For 15 crystals of space group P6/mmm, we compute the elastic constant C33 and elastic constant C12 with MACE-MPA-0, using MACE, and collect the results in the table below.

| crystal | C33 (GPa) | C12 (GPa) |
|---|---|---|
| LaMg2Al3 | 129 | 30 |
| BaPb5 | 42 | 39 |
| CaZn10Cd | 108 | 43 |
| Cs2Zn3SeN2 | 32 | 55 |
| Cs2Zn3N2O | 42 | 62 |
| Zn3Tl2TeN2 | 61 | 87 |
| In2Ni3Au | 194 | 90 |
| WO3 | 524 | 92 |
| GaRh3Ge2 | 300 | 100 |
| FeCoSn2 | 243 | 101 |
| CdCo6Ge6 | 352 | 116 |
| Cu2Mo | 386 | 126 |
| ScRh5 | 337 | 129 |
| TaCo6Ge6 | 397 | 147 |
| ScRe6Ge6 | 398 | 191 |

WO3 has the highest elastic constant C33 in the table (524 GPa), and Cs2Zn3SeN2 has the lowest elastic constant C33 (32 GPa). As a rule, the table shows a higher elastic constant C12 for crystals whose elastic constant C33 is higher. WO3 does not follow this trend. Its elastic constant C33 is higher than that of ScRh5 (524 GPa against 337 GPa), but its elastic constant C12 is lower (92 GPa against 129 GPa). For the elastic constant C33, we find a mean of 61 GPa among the 4 crystals that contain zinc and a mean of 300 GPa among the others.

Whether all of these crystals can be made is a question these calculations do not answer, and some of them exist only on paper.